Computed densities of states near the Fermi level across crystals that contain bismuth

For 9 crystals that contain bismuth, the densities of states near the Fermi level were calculated with r2SCAN using GPAW 26.7.0. The results are given below. The mean atomic mass is not a calculated result but follows from the formula.

| crystal | structure | DOS within 0.2 eV of the Fermi level (states/eV per atom) | mean atomic mass (u) |
|---|---|---|---|
| AlRu2BiO6 | R3 | 0.840 | 53.4 |
| RuBiO3 | R3m | 0.652 | 71.6 |
| Bi2S3 | R-3m | 0.173 | 102.8 |
| Zn3Bi2 | Pn-3m | 0.221 | 122.8 |
| Be2GeSnBi4 | I-4 | 0.041 | 130.7 |
| Bi2Se3 | R-3m | 0.187 | 131.0 |
| In2Pd3Bi2 | C2/m | 0.405 | 138.1 |
| Rh2Bi | antifluorite | 0.477 | 138.3 |
| TaNbBiAs | Cm | 0.233 | 139.4 |

AlRu2BiO6 shows the highest density of states near the Fermi level, 0.840 states/eV per atom, while Be2GeSnBi4 shows the lowest density of states near the Fermi level, 0.041 states/eV per atom. No consistent relation between the density of states near the Fermi level and the mean atomic mass is apparent here.